Each of the 7 crystals of space group P6_3mc that contain selenium in the table has its density and mean nearest-neighbour distance listed, as calculated with PET-MAD-S 1.6+D3(BJ) in UPET.

\begin{tabular}{lrr}
\hline
crystal & density (g/cm³) & mean nearest-neighbour distance (Å) \\
\hline
Al2SeS & 2.940 & 2.378 \\
Ga2SeS & 4.549 & 2.393 \\
In2SeS & 5.080 & 2.582 \\
Ga2TeSe & 5.269 & 2.498 \\
ZnSe & 5.364 & 2.438 \\
BiSeCl & 6.065 & 2.865 \\
Ta3SeI7 & 7.404 & 2.739 \\
\hline
\end{tabular}

Of all entries, Ta3SeI7 has the highest density (7.404 g/cm³) and Al2SeS the lowest density (2.940 g/cm³). The mean nearest-neighbour distance and the density tend to rise together: a larger mean nearest-neighbour distance usually comes with a higher density. Compare In2SeS with ZnSe. With 2.582 Å, In2SeS has a larger mean nearest-neighbour distance than ZnSe (2.438 Å), and still its density of 5.080 g/cm³ is lower than that of ZnSe, which is 5.364 g/cm³. For the 3 crystals that contain sulfur, the mean density is 4.190 g/cm³. For all other crystals it is 6.026 g/cm³.